Computed net spin moments per atom for crystals of space group R-3m that contain iron

Listed below are 10 crystals of space group R-3m that contain iron together with their net spin moments per atom. These values were obtained from optB86b-vdW calculations in VASP 6.6.1. Structural relaxation was carried out in advance with PBEsol, not with the method used for the values reported here. It should be kept in mind that the mean atomic mass follows from the composition and was not calculated.

\begin{tabular}{lrr}
\hline
crystal & mean atomic mass (u) & net moment per atom (μB) \\
\hline
FePt & 125.5 & 0.000 \\
Nb6Fe7 & 73.0 & 0.510 \\
Ta6Fe7 & 113.6 & 0.587 \\
FePt3 & 160.3 & 0.867 \\
FePd3 & 93.8 & 0.944 \\
FeNi3 & 58.0 & 1.049 \\
NaFeO2 & 27.7 & 1.175 \\
FeNi & 57.3 & 1.528 \\
Mn3Fe4 & 55.5 & 1.563 \\
FeCo3 & 58.2 & 1.770 \\
\hline
\end{tabular}

Of the crystals in the table, FeCo3 has the largest net spin moment per atom, at 1.770 μB, and FePt has the smallest, at 0.000 μB. The data indicate that net spin moment per atom and mean atomic mass tend to move in opposite directions. A larger net spin moment per atom is mostly accompanied by a lower mean atomic mass. One exception is FeCo3, compared with NaFeO2. Although the net spin moment per atom of FeCo3 is larger (1.770 μB against 1.175 μB), its mean atomic mass (58.2 u) is higher than that of NaFeO2 (27.7 u). Substituting one element by its heavier group neighbours lowers the net spin moment per atom step by step (FeNi3 1.049 μB, FePd3 0.944 μB, FePt3 0.867 μB).